For 6 films that contain tellurium, this entry gives ionisation energy and band gap as obtained from LDA calculations in CP2K. The crystal structures had been relaxed with HSE06 before these calculations.

| crystal | crystal structure | film | ionisation energy (eV) | band gap (eV) |
|---|---|---|---|---|
| Zn2Cd3Te3S2(11-20) | R3m | 6.4 Å | 5.64 | 1.59 |
| MgHgTe2(110) | I-42d | 11.4 Å | 5.51 | 1.31 |
| HgZnTe2(110) | I-42d | 8.9 Å | 5.22 | 1.19 |
| Zn4CdTeSe4(010) | Imm2 | 8.2 Å | 5.20 | 1.09 |
| GeSn4Te5(100) | I4 | 14.7 Å | 4.69 | 0.63 |
| MgTe(11-20) | NiAs type | 6.3 Å | 5.77 | 0.54 |

No clear relation between band gap and ionisation energy appears in this table. Of the crystals listed, Zn2Cd3Te3S2(11-20) has the largest band gap, 1.59 eV, and MgTe(11-20) the smallest, 0.54 eV.